Calculations with WC in SIESTA gave the elastic constant C13, density and transverse speed of sound of the 9 crystals that contain selenium in this table.

```
crystal     structure  C13 (GPa)  density (g/cm³)  transverse speed of sound (km/s)
GaCuSe2         I-42d      55.47              5.5                              2.15
BaCu2Se2       I4/mmm      47.48              6.6                              1.84
Al2GaInSe6         R3      41.46              5.3                              2.42
ZnAlSbSe          R3m      32.46              4.6                              2.37
Li2HgSiSe4      I-42m      29.58              4.9                              1.55
NaLiCu2Se2       P4mm      29.36              5.0                              2.01
Mg2TeSe           R3m      28.65              3.5                              1.91
BaLi2Se2       I4/mmm      24.52              4.5                              2.38
NaSbSe2          R-3m      24.10              4.9                              2.17
```

As a tendency, the elastic constant C13 is higher where the density is higher. The tendency does not hold for NaLiCu2Se2 against ZnAlSbSe. With a density of 5.0 g/cm³ against 4.6 g/cm³, NaLiCu2Se2 still has an elastic constant C13 of 29.36 GPa, which is lower than the 32.46 GPa of ZnAlSbSe. The mean density is 5.7 g/cm³ among the 3 crystals that contain copper and 4.6 g/cm³ among the rest. Of these, BaCu2Se2 has the highest density (6.6 g/cm³) and Mg2TeSe the lowest density (3.5 g/cm³).